# Outward shift of the neighbours, defect formation energy and maximum shift of a host atom of point defects in crystals that contain gallium

Listed below are 11 point defects in crystals that contain gallium together with their outward shift of the neighbours, defect formation energy and maximum shift of a host atom. All values were calculated with PBE using Quantum ESPRESSO 7.5.

| crystal | crystal structure | defect | mean outward shift of neighbours (Å) | defect formation energy (eV) | max. shift of a host atom (Å) |
|---|---|---|---|---|---|
| GaInO3 | R32 | Ga-on-In antisite, cell of 40 atoms | −0.11 | −0.6 | 0.17 |
| GaInS3 | R32 | Ga-on-In antisite, cell of 30 atoms | −0.10 | 0.1 | 0.13 |
| GaInN2 | P-4m2 | In-on-Ga antisite, cell of 32 atoms | 0.16 | 1.1 | 0.16 |
| GaIn2BiO6 | R3 | Bi-on-In antisite (site 1 of 2), cell of 30 atoms | 0.14 | 1.2 | 0.17 |
| AlGa2InO6 | Cm | In-on-Ga antisite (site 2 of 2), cell of 30 atoms | 0.15 | 1.3 | 0.18 |
| GaIn3As4 | P-43m | In-on-As antisite, cell of 32 atoms | 0.12 | 2.1 | 0.14 |
| GaInP2 | P3m1 | P vacancy (site 1 of 6), cell of 35 atoms | −0.26 | 2.2 | 0.38 |
| ScAlGa2O6 | Cm | O vacancy (next to 1 Ga and 2 Sc), cell of 29 atoms | −0.19 | 4.6 | 1.09 |
| AlGaIn2N4 | I-42m | Ga vacancy, cell of 31 atoms | 0.43 | 6.5 | 0.43 |
| Al2GaInN4 | Cm | Ga vacancy (site 1 of 2), cell of 31 atoms | 0.26 | 6.6 | 0.33 |
| La3Al2GaO9 | P-3m1 | Al vacancy, cell of 44 atoms | 0.13 | 11.5 | 0.34 |

The highest defect formation energy in the table is found for the Al vacancy in La3Al2GaO9 (11.5 eV), the lowest for the Ga-on-In antisite in GaInO3 (−0.6 eV). Crystals with a higher defect formation energy tend to have a larger maximum shift of a host atom as well. This does not hold for every pair. The Al vacancy in La3Al2GaO9 has a higher defect formation energy than the O vacancy in ScAlGa2O6 (11.5 eV against 4.6 eV), but a smaller maximum shift of a host atom (0.34 Å against 1.09 Å). The defects are neutral, and their energies refer to atoms exchanged with the pure elements.